This table covers 6 crystals that contain rubidium. Listed are maximum atomic spin moment, band gap and mean nearest-neighbour distance, calculated at the PBE+U level with SIESTA.

```
crystal     structure  max. spin moment of an atom (μB)  band gap (eV)  mean nearest-neighbour distance (Å)
CsRbMnF6        F-43m                              2.93           3.33                               2.1372
Rb3CrF6        I4/mmm                              2.87           3.74                               2.1786
Rb2LiFeF6       P-3m1                              4.26           3.57                               2.1892
Rb3MnF6        I4/mmm                              3.77           1.99                               2.2078
Rb3RuF6        I4/mmm                              0.83           0.22                               2.2294
CsRbMnHgF6   P4_2/mmc                              4.69           1.35                               2.3634
```

Band gap generally runs against mean nearest-neighbour distance: crystals whose mean nearest-neighbour distance is larger mostly have a smaller band gap. An exception: Rb3CrF6 has a mean nearest-neighbour distance of 2.1786 Å against 2.1372 Å for CsRbMnF6, so the larger value, but a band gap of 3.74 eV against 3.33 eV, which is larger. At the top of the band gap range is Rb3CrF6 with 3.74 eV. At the bottom is Rb3RuF6 with 0.22 eV.

Some of these crystals exist only on paper. Calculations of this kind cannot show whether all of them can be made.